## Formation energy and volume per atom for a set of crystals of space group Cm

The table lists the formation energy and volume per atom of 7 crystals of space group Cm, calculated with PBE in SIESTA.

\begin{tabular}{lrr}
\hline
crystal & formation energy (eV/atom) & volume per atom (Å³) \\
\hline
W4Si5C3 & 0.37 & 12.4 \\
LaLu5Al2O12 & -3.49 & 13.2 \\
TaVSi2Ge2 & -0.24 & 14.9 \\
GaInP2 & -0.31 & 24.0 \\
Si3Ge8Sn2Pb & 0.11 & 26.4 \\
CdHg3S4 & -0.42 & 26.9 \\
SiSnPb & 0.25 & 33.1 \\
\hline
\end{tabular}

Across this table, volume per atom and formation energy vary without a clear connection. For the 4 crystals that contain silicon, the mean formation energy is 0.12 eV/atom. For the rest it is -1.41 eV/atom.